### Mean nearest-neighbour distance, effective hole mass and band gap of crystals of space group P3m1 that contain nitrogen

The following table contains calculated values of the mean nearest-neighbour distance, effective hole mass and band gap for 11 crystals of space group P3m1 that contain nitrogen. The calculations were carried out in VASP 6.6.1 with r2SCAN.

```
crystal    mean nearest-neighbour distance (Å)  hole mass (mₑ)  band gap (eV)
Y3Sc2InN6                               2.3544           0.621            0.9
MgZrN2                                  2.0837           0.577            2.6
Sc5Al3N8                                2.0427           0.448            1.8
AlIn2N3                                 2.0172           0.362            0.7
AlGaIn6N8                               2.0082           0.254            0.7
Al2GaInN4                               1.9297           0.694            1.5
GaIn4B3N8                               1.7943           0.333            0.4
ZnSiN2                                  1.7761           0.743            1.2
AlInBN3                                 1.7558           0.588            1.4
ScBN2                                   1.6918           1.192            2.5
AlGaB2N4                                1.6477           0.789            4.1
```

As a rule, the crystals with the larger band gap are also those with the larger effective hole mass. MgZrN2 and ZnSiN2 run against this tendency. Although MgZrN2 has the larger band gap (2.6 eV, compared with 1.2 eV for ZnSiN2), its effective hole mass of 0.577 mₑ is smaller than the 0.743 mₑ of ZnSiN2. In this set, the effective hole mass is largest for ScBN2 and smallest for AlGaIn6N8, with values of 1.192 mₑ and 0.254 mₑ. A mean effective hole mass of 0.475 mₑ is found for the 6 crystals that contain indium, compared with 0.750 mₑ for the rest.